Each row holds one of 9 single layers. The columns give the ionisation energy, band gap and electron affinity, calculated with rSCAN in VASP. These calculations start from structures relaxed with PBEsol.

\begin{tabular}{lrrr}
\hline
crystal & ionisation energy (eV) & band gap (eV) & electron affinity (eV) \\
\hline
As2O3 & 6.40 & 4.6 & 1.821 \\
GaS & 6.58 & 3.0 & 3.571 \\
WMoTe4 & 4.95 & 1.3 & 3.677 \\
GaSe & 6.13 & 2.4 & 3.709 \\
WMoSe4 & 5.44 & 1.7 & 3.777 \\
WMoS4 & 6.05 & 1.9 & 4.121 \\
Bi3SbTe6 & 5.42 & 1.1 & 4.270 \\
NbReW2S8 & 5.72 & 1.2 & 4.541 \\
ZrTiSe4 & 5.62 & 0.0 & 5.499 \\
\hline
\end{tabular}

The band gap ranges from 0.0 eV for ZrTiSe4 to 4.6 eV for As2O3. The electron affinity and the band gap tend to move in opposite directions. Where the electron affinity is larger, the band gap is mostly smaller. WMoS4 and WMoTe4 go against this tendency. WMoS4 has the larger electron affinity of the two (4.121 eV against 3.677 eV). Yet its band gap is larger (1.9 eV against 1.3 eV).